# Formation energy and volume per atom of crystals that contain gallium

For 14 crystals that contain gallium, the formation energy and volume per atom were computed at the PBE level with VASP 6.6.1. The table gives the results.

| crystal | formation energy (eV/atom) | volume per atom (Å³) |
|---|---|---|
| AlGaInSb3 (P3m1) | -0.12 | 32.20 |
| Al3Ga2Ni5 (P4/mmm) | -0.55 | 12.24 |
| Al2GaInN4 (Pmm2) | -0.54 | 11.76 |
| GaIn2AsP2 (P3m1) | -0.27 | 25.56 |
| AlGa3In4As2P6 (Pm) | -0.30 | 24.31 |
| AlGa2SbAs2 (Imm2) | -0.29 | 25.79 |
| Al3Ga3BiSb3As2 (Cm) | -0.20 | 28.19 |
| PrGa3Co (C2/m) | -0.48 | 18.72 |
| Tb2Ga8Co (P4/mmm) | -0.49 | 18.32 |
| Ba3GaPO7 (P6_3mc) | -2.60 | 18.49 |
| Ga4GeO8 (C2/m) | -1.80 | 11.36 |
| SrGaSnH (P3m1) | -0.45 | 22.59 |
| YGa4Ni9 (I4/mcm) | -0.40 | 13.20 |
| Al2GaNi (P4_2/mnm) | -0.29 | 15.76 |

In most pairs of crystals, the one with the higher formation energy also has the larger volume per atom. An exception appears between Al2GaNi (formation energy -0.29 eV/atom, volume per atom 15.76 Å³) and SrGaSnH (formation energy -0.45 eV/atom, volume per atom 22.59 Å³). The formation energy is higher for Al2GaNi, but its volume per atom is smaller. The formation energy spans from -2.60 eV/atom for Ba3GaPO7 to -0.12 eV/atom for AlGaInSb3.